The following table gives calculated formation energy, maximum atomic spin moment and degree of spin polarisation near the Fermi level for 7 crystals of two elements. The calculations used r2SCAN and were carried out with the unnamed code.

| crystal | formation energy (eV/atom) | max. spin moment of an atom (μB) | degree of spin polarisation (%) |
|---|---|---|---|
| NiCl (rock salt) | −0.176 | 0.9 | 100.00 |
| TaCo5 (C2/m) | −0.001 | 1.8 | 51.60 |
| CoW7 (C2/m) | 0.109 | 1.9 | 5.28 |
| Co3Pt (Cu3Au type) | −0.108 | 2.1 | 73.69 |
| CoPt (WC type) | −0.064 | 2.1 | 64.43 |
| Fe7Ni2 (P-31m) | 0.034 | 3.0 | 55.75 |
| FeNi (Pmma) | −0.066 | 3.0 | 51.31 |

A higher formation energy goes, for most of the crystals, with a lower degree of spin polarisation near the Fermi level. One case that departs from this is Fe7Ni2, whose formation energy of 0.034 eV/atom exceeds the −0.066 eV/atom of FeNi, while its degree of spin polarisation near the Fermi level of 55.75 % is higher than the 51.31 % of FeNi. Within the table, the formation energy is highest for CoW7, at 0.109 eV/atom, and lowest for NiCl, at −0.176 eV/atom.